The following table gives the longitudinal speed of sound, transverse speed of sound, formation energy and minimum optical phonon frequency of 7 crystals that contain platinum, as calculated in UPET with PET-OMAD-S.

| crystal | longitudinal speed of sound (km/s) | transverse speed of sound (km/s) | formation energy (eV/atom) | min. optical phonon at Γ (cm⁻¹) |
|---|---|---|---|---|
| Ti2PtMoSi4 (Pm) | 5.7 | 2.77 | −0.55 | 83.94 |
| Ti5Pt3Si8 (Pm) | 5.2 | 2.47 | −0.68 | 52.74 |
| LaPt2 (cubic Laves) | 3.8 | 1.94 | −1.13 | 48.00 |
| CdPt2 (cubic Laves) | 3.9 | 1.70 | −0.17 | −56.53 |
| AgAuPt2 (C2/m) | 3.8 | 1.65 | 0.00 | 68.85 |
| LaHfPt2 (Amm2) | 3.2 | 1.50 | −0.97 | 57.47 |
| In2PdPt (C2/m) | 3.6 | 1.47 | −0.34 | 75.40 |

Of the crystals in the table, Ti2PtMoSi4 has the highest longitudinal speed of sound, at 5.7 km/s, and LaHfPt2 has the lowest, at 3.2 km/s. In most cases, a higher transverse speed of sound goes together with a higher longitudinal speed of sound. One exception: LaPt2 has a higher transverse speed of sound than CdPt2 (1.94 km/s against 1.70 km/s), while the longitudinal speed of sound of LaPt2 is lower (3.8 km/s against 3.9 km/s).

The phonon table lists imaginary frequencies as negative numbers. A structure with one or more of them is not stable in the form shown.